**A table of electron affinity and band gap for sheets that contain sulfur**

Using optB88-vdW in CP2K, we obtained the electron affinity and band gap of 6 sheets that contain sulfur. The table shows them. The crystal structures were relaxed with PBE+D3(BJ) beforehand.

```
crystal                      form  electron affinity (eV)  band gap (eV)
WMo2S6               single layer                    4.24            1.8
BiSbTe2S  turned 180°, Te over Sb                    4.49            0.7
InS           parallel, S over In                    5.12            1.3
WS2                      3 layers                    4.22            1.1
ZrHfS4                   3 layers                    5.69            1.0
PtS2                     2 layers                    4.90            0.8
```

The band gap is largest for WMo2S6, at 1.8 eV, and smallest for BiSbTe2S, at 0.7 eV. The electron affinity does not follow the band gap in any clear way here.